Computed band gap and mean nearest-neighbour distance for crystals that contain aluminium

For 7 crystals that contain aluminium, we calculated the band gap and mean nearest-neighbour distance. The calculations used HISS and were carried out in the unnamed plane-wave code.

<table>
<tr><th>crystal</th><th>structure</th><th>band gap (eV)</th><th>mean nearest-neighbour distance (Å)</th></tr>
<tr><td>Al2Ni</td><td>P2_1/m</td><td>0.00</td><td>2.45</td></tr>
<tr><td>Al7Ag</td><td>Cmmm</td><td>0.00</td><td>2.81</td></tr>
<tr><td>AlGaIn2Te4</td><td>I-42m</td><td>0.34</td><td>2.82</td></tr>
<tr><td>Ba3AlO5</td><td>I4/mcm</td><td>0.00</td><td>2.18</td></tr>
<tr><td>Al3InAs4</td><td>Pmm2</td><td>2.24</td><td>2.47</td></tr>
<tr><td>Al3InSb4</td><td>Pmm2</td><td>1.82</td><td>2.68</td></tr>
<tr><td>Al2Ag2SeS3</td><td>C2</td><td>3.51</td><td>2.35</td></tr>
</table>

There is no clear link between the band gap and the mean nearest-neighbour distance in these crystals.